## Band gap, electron affinity and ionisation energy of films that contain tellurium

The table lists band gap, electron affinity and ionisation energy for 18 films that contain tellurium, all calculated with LDA in SIESTA 5.4.2. All structures come from an earlier relaxation with PBEsol, a different method.

```json
[
  {"crystal": "Mg4TeSe3(010)", "crystal structure": "Cm", "film": "10.8 Å", "band gap (eV)": 2.568, "electron affinity (eV)": 3.64, "ionisation energy (eV)": 6.205},
  {"crystal": "MgTe(11-20)", "crystal structure": "wurtzite", "film": "11.4 Å", "band gap (eV)": 2.701, "electron affinity (eV)": 3.34, "ionisation energy (eV)": 6.041},
  {"crystal": "Zn4TeSe2S(11-20)", "crystal structure": "P3m1", "film": "8.0 Å", "band gap (eV)": 2.157, "electron affinity (eV)": 3.66, "ionisation energy (eV)": 5.814},
  {"crystal": "Mg2TeS(11-20)", "crystal structure": "P3m1", "film": "4.3 Å", "band gap (eV)": 2.483, "electron affinity (eV)": 3.27, "ionisation energy (eV)": 5.753},
  {"crystal": "TeSe5(100)", "crystal structure": "C2", "film": "15.8 Å", "band gap (eV)": 0.319, "electron affinity (eV)": 5.32, "ionisation energy (eV)": 5.642},
  {"crystal": "Zn4HgTe2Se3(11-20)", "crystal structure": "R3m", "film": "6.2 Å", "band gap (eV)": 1.716, "electron affinity (eV)": 3.90, "ionisation energy (eV)": 5.614},
  {"crystal": "Cd3HgTe4(010)", "crystal structure": "Cm", "film": "4.6 Å", "band gap (eV)": 2.289, "electron affinity (eV)": 3.29, "ionisation energy (eV)": 5.582},
  {"crystal": "Mg5Zn10Te9Se6(100)", "crystal structure": "–", "film": "11 Å, Se at the surface", "band gap (eV)": 1.653, "electron affinity (eV)": 3.92, "ionisation energy (eV)": 5.570},
  {"crystal": "MgCd3Te4(11-20)", "crystal structure": "R3m", "film": "9.2 Å", "band gap (eV)": 1.747, "electron affinity (eV)": 3.79, "ionisation energy (eV)": 5.537},
  {"crystal": "Zn4CdTe5(11-20)", "crystal structure": "R3m", "film": "4.3 Å", "band gap (eV)": 2.534, "electron affinity (eV)": 3.00, "ionisation energy (eV)": 5.530},
  {"crystal": "BeTe(110)", "crystal structure": "zinc blende", "film": "9.9 Å", "band gap (eV)": 1.589, "electron affinity (eV)": 3.93, "ionisation energy (eV)": 5.523},
  {"crystal": "Zn3Hg2Te5(100)", "crystal structure": "I-4m2", "film": "4.4 Å", "band gap (eV)": 1.884, "electron affinity (eV)": 3.29, "ionisation energy (eV)": 5.176},
  {"crystal": "Ge3TeSeS(010)", "crystal structure": "Cm", "film": "4.0 Å", "band gap (eV)": 0.839, "electron affinity (eV)": 4.15, "ionisation energy (eV)": 4.992},
  {"crystal": "Pb2TeS(11-20)", "crystal structure": "R-3m", "film": "4.4 Å", "band gap (eV)": 1.428, "electron affinity (eV)": 3.51, "ionisation energy (eV)": 4.939},
  {"crystal": "GaTlTe2(101)", "crystal structure": "I4/mcm", "film": "7.9 Å", "band gap (eV)": 0.806, "electron affinity (eV)": 4.09, "ionisation energy (eV)": 4.900},
  {"crystal": "AgIrTe4(010)", "crystal structure": "P2_1/c", "film": "6.6 Å", "band gap (eV)": 0.199, "electron affinity (eV)": 4.61, "ionisation energy (eV)": 4.809},
  {"crystal": "PbTe(001)", "crystal structure": "rock salt", "film": "16.1 Å", "band gap (eV)": 0.790, "electron affinity (eV)": 3.96, "ionisation energy (eV)": 4.749},
  {"crystal": "YCuTe2(11-20)", "crystal structure": "P3m1", "film": "8.6 Å", "band gap (eV)": 1.100, "electron affinity (eV)": 3.63, "ionisation energy (eV)": 4.727}
]
```

MgTe(11-20) shows the largest band gap here (2.701 eV), AgIrTe4(010) the smallest (0.199 eV). The band gap and the electron affinity tend to move in opposite directions: a crystal whose band gap is larger usually has a smaller electron affinity.

Mg4TeSe3(010) runs against this: its band gap is larger than that of Zn3Hg2Te5(100) (2.568 eV against 1.884 eV), yet its electron affinity, 3.64 eV, is larger than the 3.29 eV of Zn3Hg2Te5(100). Comparing Zn4HgTe2Se3(11-20) with YCuTe2(11-20) gives a further exception: the band gap is larger for Zn4HgTe2Se3(11-20) (1.716 eV) than for YCuTe2(11-20) (1.100 eV), but the electron affinity is larger for Zn4HgTe2Se3(11-20) (3.90 eV) than for YCuTe2(11-20) (3.63 eV). Taking the 5 crystals that contain magnesium as one group, their mean band gap is 2.230 eV, against 1.358 eV for the rest.